**Calculated minimum direct gaps of crystals of space group P-4m2 that contain germanium**

The values in this table come from HSE06 calculations in VASP and cover the minimum direct gaps of 8 crystals of space group P-4m2 that contain germanium. The crystal structures come from a prior relaxation with PBE. The mean atomic mass in the table follows from the formula and is not a calculated result.

| crystal | mean atomic mass (u) | minimum direct gap (eV) |
|---|---|---|
| GeSnC14 | 22 | 2.90 |
| GeSiC2 | 31 | 2.65 |
| ZrGeO4 | 38 | 2.41 |
| HfGeO4 | 53 | 2.49 |
| Si3Ge | 39 | 1.28 |
| Si2GeSn | 62 | 0.82 |
| TiGeO4 | 31 | 3.58 |
| ZrHf2GeO8 | 54 | 2.31 |

The largest minimum direct gap belongs to TiGeO4 (3.58 eV), the smallest to Si2GeSn (0.82 eV). The table shows a tendency for the minimum direct gap to decrease as the mean atomic mass increases. Counter to this tendency, the minimum direct gap of HfGeO4 (2.49 eV) is larger than that of ZrGeO4 (2.41 eV), even though the mean atomic mass of HfGeO4 is higher (53 u vs 38 u).